The table below lists ionisation energy, electron affinity, effective electron mass and minimum direct gap for 6 sheets that contain selenium, all calculated with PBEsol+D3(BJ) in GPAW 26.7.0. For the structures, we relied on a prior relaxation with r2SCAN+D3(BJ).

| crystal | form | ionisation energy (eV) | electron affinity (eV) | electron mass (mₑ) | minimum direct gap (eV) |
|---|---|---|---|---|---|
| GeAsSe | 2 layers | 5.39 | 3.7 | 0.50 | 1.8 |
| GaSe | 3 layers | 5.33 | 4.0 | 0.13 | 1.3 |
| AlSe | 4 layers | 4.88 | 3.7 | 0.37 | 2.0 |
| SnSe2 | 2 layers | 6.00 | 5.3 | 0.30 | 1.0 |
| Bi2Se3 | 2 layers | 5.52 | 5.0 | 0.10 | 0.6 |
| InSe | single layer | 5.97 | 4.4 | 0.17 | 1.6 |

The electron affinity and the minimum direct gap tend to move in opposite directions: where the electron affinity is larger, the minimum direct gap is mostly smaller. The tendency does not hold for SnSe2 compared with Bi2Se3. Although the electron affinity of SnSe2 is larger, at 5.3 eV against 5.0 eV, its minimum direct gap of 1.0 eV is larger than the 0.6 eV of Bi2Se3.